## A look at density and elastic constant C13 across crystals of space group I4/mmm

Here are 11 crystals of space group I4/mmm, and for each one we've got the density and elastic constant C13, computed with PET-MAD-S 1.6 using UPET.

```
crystal     density (g/cm³)  C13 (GPa)
YFe2Si2                5.79      88.71
BaSrBi                 5.80      13.63
Al3Mo2                 5.89      85.36
Zn3Te2S                6.10      28.88
TaAl3                  6.96      57.43
Zr2NbMo2C5             7.58     102.69
Ga2InN3                7.76     168.41
ThGeSe                 8.75      58.74
Nb8Au                  9.59     117.48
Zr3Ta2CN4              9.97     103.51
V4Au5                 13.90     149.84
```

V4Au5 has the highest density here, 13.90 g/cm³. At the other end is YFe2Si2, with 5.79 g/cm³. There's a general trend here: the higher the elastic constant C13, the higher the density, more or less. It doesn't hold for YFe2Si2 compared with Zn3Te2S. Its elastic constant C13 is higher (88.71 GPa against 28.88 GPa), yet its density, at 5.79 g/cm³, is lower than that of Zn3Te2S, at 6.10 g/cm³.